The table below lists elastic constant C33 and formation energy for 16 crystals that contain aluminium, all calculated with SevenNet-l3i5 in SevenNet.

```
crystal	structure	C33 (GPa)	formation energy (eV/atom)
Y2ScAlO6	R-3	224.93	-3.36
YAlO3	R3	209.85	-3.12
SrHfAl2O6	P4/mmm	352.03	-2.91
ScAlIn2O6	R-3	214.56	-2.32
Al4GaBi3O12	R3	243.43	-2.10
NbAlN2	P-6	460.55	-0.82
Ti3Ta3Al2C4	P3m1	281.77	-0.75
Al4Co2NiPt	P4/mmm	217.79	-0.74
AlMoN2	P3m1	405.79	-0.64
TiAlP2	P-4m2	120.76	-0.60
Al6As5P	P3m1	126.93	-0.53
Al3SbAsP	P3m1	104.59	-0.39
Ti2Al8NiCu	P4/mmm	202.96	-0.23
NbAl10W	P312	178.30	-0.21
Al6CuW	P4/mmm	137.93	-0.09
Al2TeC	R3m	113.04	-0.06
```

The elastic constant C33 and the formation energy mostly move in opposite directions in this table. AlMoN2 runs against this tendency: its elastic constant C33 of 405.79 GPa is higher than that of YAlO3 (209.85 GPa), yet its formation energy, -0.64 eV/atom, is higher than the -3.12 eV/atom of YAlO3. A mean elastic constant C33 of 117.43 GPa holds for the 3 crystals that contain phosphorus. For the remaining crystals it is 249.46 GPa.